Crystals of space group R3m: elastic constant C13 and mean nearest-neighbour distance

We calculated the elastic constant C13 and mean nearest-neighbour distance of 8 crystals of space group R3m with PET-OMat-S in UPET 0.3.1, and the results are listed below.

```
crystal      C13 (GPa)  mean nearest-neighbour distance (Å)
Zr3N2             92.2                               2.2688
ZnTe              20.5                               2.6768
Fe3CoN           109.7                               1.7683
CoNiPdIrSi8      125.3                               2.3720
LaZnFeO4         111.2                               2.0260
MgZn4Se4S         31.3                               2.4573
Mn3CoN           144.2                               1.7896
Mg5Te4S           23.6                               2.7058
```

If you sort the crystals by mean nearest-neighbour distance, the elastic constant C13 generally falls as you go, if not at every single step. Not every crystal fits, though. CoNiPdIrSi8 has a larger mean nearest-neighbour distance than Fe3CoN (2.3720 Å against 1.7683 Å), yet a higher elastic constant C13 (125.3 GPa against 109.7 GPa). The mean elastic constant C13 is 126.4 GPa among the 3 crystals that contain cobalt, compared with 55.8 GPa among the rest.